**Computed maximum atomic spin moment and density of states near the Fermi level of point defects in crystals that contain nickel**

This memo covers 16 point defects in crystals that contain nickel. For each, maximum atomic spin moment and density of states near the Fermi level were calculated with r2SCAN, using VASP 6.6.1. Before these calculations, the structures were relaxed with PBEsol.

| crystal | crystal structure | defect | max. spin moment of an atom (μB) | DOS within 0.4 eV of the Fermi level (states/eV per atom) |
|---|---|---|---|---|
| MnFeNi4Pd2 | P4/mmm | 25% Cu, +0.5% biaxial strain in the (001) plane | 3.833 | 0.53 |
| CoNiCu2 | I-4m2 | 12.5% Fe | 3.129 | 0.72 |
| Fe3Ni13 | P-6m2 | Pd-doped, cell of 48 atoms | 3.113 | 0.79 |
| Fe5Co4Ni | P4/mmm | 20% Cu | 3.006 | 0.59 |
| Fe2CoNi | P4/mmm | 12.5% Ga | 2.801 | 0.76 |
| FeCo4Ni3 | P3m1 | 25% Ga | 2.595 | 0.86 |
| CoNi | WC type | Ir-doped, cell of 36 atoms | 1.891 | 0.96 |
| Al2NiO4 | spinel | Ag-doped, cell of 28 atoms | 1.813 | 0.33 |
| Fe2CoNi3B6 | Amm2 | Cu-doped, cell of 24 atoms | 1.710 | 0.31 |
| Al4Co3Ni2Ru3 | P2/m | 11.1% Pd | 1.389 | 0.76 |
| Ga2NiS4 | – | S vacancy (4-fold site), sheet, cell of 27 atoms | 1.293 | 0.23 |
| Al4CoNiRh2 | P4/mmm | Al-on-Co antisite, cell of 32 atoms | 0.996 | 0.38 |
| NiPt | P4/mmm | Au-doped, cell of 32 atoms | 0.914 | 1.00 |
| ZrCoNiSi2 | I-4m2 | Sc-doped, cell of 25 atoms | 0.894 | 0.43 |
| YNi5 | P6/mmm | Sr-doped, cell of 36 atoms | 0.468 | 0.90 |
| AlNi3 | Cu3Au type | 11.1% Ge | 0.324 | 0.62 |

The density of states near the Fermi level of Au-doped NiPt is the highest in the set (1.00 states/eV per atom). The density of states near the Fermi level of the S vacancy in Ga2NiS4 is the lowest (0.23 states/eV per atom). No clear link between the density of states near the Fermi level and the maximum atomic spin moment appears in these results.